For this exercise I calculated the mean nearest-neighbour distance and density of 11 crystals of space group R3m that contain oxygen with PET-OMat-S, running UPET 0.3.1, and collected the results in the table below. The formula alone fixes the mean atomic mass, so this column does not depend on the calculations.

| crystal | mean nearest-neighbour distance (Å) | density (g/cm³) | mean atomic mass (u) |
|---|---|---|---|
| WSiSn2O8 | 1.78 | 2.93 | 48.1 |
| RbClO3 | 1.81 | 2.79 | 33.8 |
| MgTiO3 | 1.88 | 3.30 | 24.0 |
| ZnAlInO4 | 1.97 | 5.54 | 38.7 |
| CaTiO3 | 1.98 | 3.77 | 27.2 |
| Mg3ScGaO6 | 1.99 | 3.61 | 25.8 |
| LuCrFeO4 | 2.04 | 6.51 | 49.5 |
| CoPdSO | 2.06 | 6.70 | 53.4 |
| SrTiO3 | 2.06 | 4.93 | 36.7 |
| BaTiO3 | 2.06 | 5.71 | 46.6 |
| K2TaNbO6 | 2.11 | 5.56 | 44.8 |

Of all entries, K2TaNbO6 has the largest mean nearest-neighbour distance, at 2.11 Å, and WSiSn2O8 the smallest, at 1.78 Å. As a rule, where the mean nearest-neighbour distance is larger, the density is higher too. Among the exceptions I count Mg3ScGaO6 and ZnAlInO4. Here the crystal with the larger mean nearest-neighbour distance, Mg3ScGaO6 (1.99 Å against 1.97 Å), has the lower density (3.61 g/cm³ against 5.54 g/cm³). I find ZnAlInO4 and CaTiO3 nearly matched in mean nearest-neighbour distance (1.97 Å, 1.98 Å), while their density values (5.54 g/cm³, 3.77 g/cm³) are clearly different.